The values of formation energy, effective electron mass and effective hole mass shown here for 7 crystals that contain aluminium were obtained from calculations with PBE, run in Quantum ESPRESSO. The mean atomic mass depends only on the formula of a crystal and is therefore not part of the calculated results.

```
crystal      structure  mean atomic mass (u)  formation energy (eV/atom)  electron mass (mₑ)  hole mass (mₑ)
Al2GaAsP2         P3m1                    43                     -0.5244                 0.4           0.210
Sc2Al3GaN6         P-1                    27                     -1.1476                 0.3           0.373
Y4AlN5            C2/m                    45                     -1.4495                 0.2           0.416
AlGaIn2S6           Cm                    52                     -0.6592                 0.2           1.212
AlGaIn2Se6          Cm                    80                     -0.5477                 0.2           0.806
AlAgTeSe            Cc                    85                     -0.4736                 0.1           0.268
Al4Ga2As4PN       C222                    49                     -0.4695                 0.1           0.147
```

The highest formation energy in the table belongs to Al4Ga2As4PN (-0.4695 eV/atom), the lowest to Y4AlN5 (-1.4495 eV/atom). As a rule, though not without exceptions, the effective hole mass is smaller for crystals whose formation energy is higher. The tendency does not hold for AlGaIn2S6 and Y4AlN5. Although the formation energy of AlGaIn2S6 is higher (-0.6592 eV/atom compared with -1.4495 eV/atom), its effective hole mass of 1.212 mₑ is larger than the 0.416 mₑ of Y4AlN5. Averaged over the 3 crystals that contain nitrogen, the formation energy is -1.0222 eV/atom, while the remaining crystals average -0.5512 eV/atom.